Calculations with PW91 in VASP 6.6.1 gave the maximum zone-centre phonon frequency without LO shift and lattice parameter a of 6 crystals with the half-Heusler structure shown in the table.

```
crystal  max. phonon at Γ, no LO shift (cm⁻¹)  a (Å)
ZrPtGe                                  201.2   6.22
HfPtGe                                  175.7   6.18
KAgO                                    229.2   6.12
KNaO                                    238.9   6.10
KCuO                                    273.0   5.87
TiNiGe                                  273.4   5.67
```

Of all entries, TiNiGe has the highest maximum zone-centre phonon frequency without LO shift, at 273.4 cm⁻¹, and HfPtGe the lowest, at 175.7 cm⁻¹. A higher maximum zone-centre phonon frequency without LO shift mostly goes with a smaller lattice parameter a. The tendency does not hold for ZrPtGe compared with HfPtGe. Although ZrPtGe has the higher maximum zone-centre phonon frequency without LO shift (201.2 cm⁻¹, against 175.7 cm⁻¹ for HfPtGe), its lattice parameter a of 6.22 Å is larger than the 6.18 Å of HfPtGe.